# Calculated density of states near the Fermi level and mean nearest-neighbour distance for sheets that contain selenium

Below are the density of states near the Fermi level and mean nearest-neighbour distance of 8 sheets that contain selenium. The calculations used LDA as implemented in the unnamed code.

```
crystal	form	DOS within 0.2 eV of the Fermi level (states/eV per atom)	mean nearest-neighbour distance (Å)
PtSeS	single layer	0.81	2.43
VSe2	single layer	0.81	2.44
TaSeS	single layer	0.80	2.48
Ta3VSe8	single layer	0.45	2.51
TiTa3Se8	single layer	0.43	2.52
Ta3NbSe8	single layer	0.41	2.53
ZrSnSe4	single layer	0.20	2.66
Bi3Se4	2 layers	0.35	2.88
```

Compared pair by pair, the crystal whose density of states near the Fermi level is higher usually has the smaller mean nearest-neighbour distance. The tendency does not hold for Bi3Se4 and ZrSnSe4. Although Bi3Se4 has a higher density of states near the Fermi level (0.35 states/eV per atom against 0.20 states/eV per atom), its mean nearest-neighbour distance of 2.88 Å is larger than the 2.66 Å of ZrSnSe4.